### Point defects in crystals that contain strontium and their maximum gap near the Fermi level and change in volume per atom

The table lists 15 point defects in crystals that contain strontium. For each, it gives the maximum gap near the Fermi level and change in volume per atom. All values were calculated with r2SCAN+rVV10 in the unnamed code.

```
crystal    crystal structure                      defect  max. gap near the Fermi level (eV)  change in volume (%)
SrS3                    Aea2                      25% Lu                               0.235                  −4.9
SrAgBiSe3             P2_1/m  Sn-doped, cell of 24 atoms                               0.827                  −0.8
SrSc2O4                 Cmcm  Pb-doped, cell of 42 atoms                               1.397                   2.2
SrTaNO2                 C2/m  La-doped, cell of 40 atoms                               1.656                  −0.2
Sr3MoO6               P2_1/c   S-doped, cell of 40 atoms                               2.188                   1.7
BaSrTi2O6               P4mm  Pb-doped, cell of 40 atoms                               2.248                   0.5
SrTiO3                I4/mcm                    12.5% Bi                               2.516                   0.5
SrAlGaS4              P4/nbm  Hg-doped, cell of 28 atoms                               2.609                   0.5
SrBi2O4                 C2/m                     12.5% S                               2.858                  12.8
SrO2                    Cmcm                    12.5% Ba                               2.880                   3.0
Sr4SnO6                 R-3c  Pb-doped, cell of 44 atoms                               3.162                   0.9
SrLu2O4                 Cmcm  Ca-doped, cell of 28 atoms                               3.387                  −1.3
Sr2NbAlO6              Fm-3m  Ga-doped, cell of 40 atoms                               3.567                   1.0
SrWO4               I4_1/amd                     12.5% V                               4.074                  −0.5
SrHBr                 P4/nmm  Cl-doped, cell of 48 atoms                               4.172                  −0.6
```

There is no clear trend between the maximum gap near the Fermi level and the change in volume per atom. High and low values are mixed. Among these crystals, SrBi2O4 with 12.5% S has the largest change in volume per atom. SrS3 with 25% Lu has the smallest one.